For 19 crystals of space group P-43m, the band gap and electronic permittivity below were computed with PBEsol using Quantum ESPRESSO. Unlike the other columns, the mean atomic mass is fixed by the formula.

| crystal | band gap (eV) | mean atomic mass (u) | electronic relative permittivity |
|---|---|---|---|
| SiC7 | 2.526 | 14.02 | 6.5 |
| K3Li5S4 | 2.749 | 23.35 | 3.7 |
| Be4SeS3 | 2.433 | 26.40 | 5.6 |
| Na3LiCl4 | 4.935 | 27.21 | 2.2 |
| Sc3AlN4 | 2.481 | 27.23 | 6.3 |
| Li3NbS4 | 2.791 | 30.25 | 3.1 |
| Na3NbS4 | 2.857 | 36.26 | 2.4 |
| Be4Se3S | 2.378 | 38.13 | 6.0 |
| K4SnS4 | 1.884 | 44.82 | 3.7 |
| Na3LiBr4 | 4.207 | 49.44 | 2.5 |
| Be4TeSe3 | 1.862 | 50.07 | 6.6 |
| Sr4Cl7F | 4.925 | 51.47 | 2.9 |
| Mg4TeSe3 | 2.019 | 57.72 | 5.0 |
| Be4Te3Se | 1.760 | 62.23 | 7.3 |
| Hf3SnO8 | 3.937 | 65.18 | 5.1 |
| Ba4Cl5F3 | 5.422 | 65.30 | 2.8 |
| Zn4Se3S | 1.408 | 66.31 | 7.1 |
| Na3LiI4 | 3.791 | 72.94 | 2.8 |
| Mg3HgSe4 | 1.308 | 73.67 | 6.2 |

Crystals with a higher electronic permittivity mostly have a smaller band gap. Compare SiC7 and K4SnS4: the electronic permittivity is 6.5 against 3.7, so higher for SiC7, but the band gap of SiC7, 2.526 eV, is larger than the 1.884 eV of K4SnS4. With electronic permittivity 5.0 for Mg4TeSe3 and 5.1 for Hf3SnO8, the two are close, yet their band gaps differ clearly: 2.019 eV against 3.937 eV.